### Volume per atom and formation energy in crystals that contain phosphorus, calculated values

Each row gives one of 12 crystals that contain phosphorus, with the volume per atom and formation energy calculated with PBEsol in Quantum ESPRESSO 7.5.

| crystal | structure | volume per atom (Å³) | formation energy (eV/atom) |
|---|---|---|---|
| In2BSb2P | I-4m2 | 25.46 | 0.2071 |
| AlIn3P4 | I-42m | 23.95 | −0.2977 |
| TaNb2P3 | Fdd2 | 15.50 | −1.0871 |
| In4AsP2N | R3m | 23.37 | −0.0201 |
| GaIn3SbP3 | Pmm2 | 25.86 | −0.1623 |
| Ta2Nb3P5 | P-6m2 | 15.53 | −1.0691 |
| Mg3Pd3P4 | P-43m | 18.61 | −0.3809 |
| In4Sb3P | P3m1 | 32.11 | −0.0615 |
| Au2PbP2 | Cmcm | 20.63 | −0.1525 |
| GaIn2AsP2 | Imm2 | 24.36 | −0.2531 |
| TaNbP2 | Cc | 15.51 | −1.0701 |
| In6SbAs4P | P3m1 | 28.72 | −0.1593 |

Where the formation energy is higher, the volume per atom is usually larger as well. Compared with GaIn3SbP3, In4AsP2N has the higher formation energy (−0.0201 eV/atom against −0.1623 eV/atom) and still the smaller volume per atom (23.37 Å³ against 25.86 Å³). At 0.2071 eV/atom, the formation energy of In2BSb2P is the highest in the table. That of TaNb2P3, at −1.0871 eV/atom, is the lowest.